This page collects the elastic constant C13 and bulk modulus of 8 crystals that contain hafnium, as calculated with PBE+D3(BJ) in VASP.

\begin{tabular}{lrr}
\hline
crystal & C13 (GPa) & bulk modulus (GPa) \\
\hline
Hf2BrN2Cl (R3m) & 16 & 55.9 \\
HfTaSe3S (P3m1) & 12 & 41.0 \\
HfS2 (P6\_3mc) & 10 & 39.8 \\
ZrHfSe3S (P3m1) & 9 & 37.3 \\
ZrHfSn2S8 (P3m1) & 10 & 37.2 \\
HfSn3Se6S2 (P3m1) & 14 & 35.0 \\
ZrHf3P4I4 (P3m1) & 8 & 33.1 \\
HfCdBr6 (R3) & 4 & 12.6 \\
\hline
\end{tabular}

Hf2BrN2Cl has the highest elastic constant C13 in the table, at 16 GPa, while HfCdBr6 has the lowest elastic constant C13, at 4 GPa. A higher bulk modulus tends to go with a higher elastic constant C13, although not in every case. This does not hold for HfS2 and HfSn3Se6S2. The bulk modulus of HfS2 is higher (39.8 GPa against 35.0 GPa), but its elastic constant C13 of 10 GPa is lower than the 14 GPa of HfSn3Se6S2.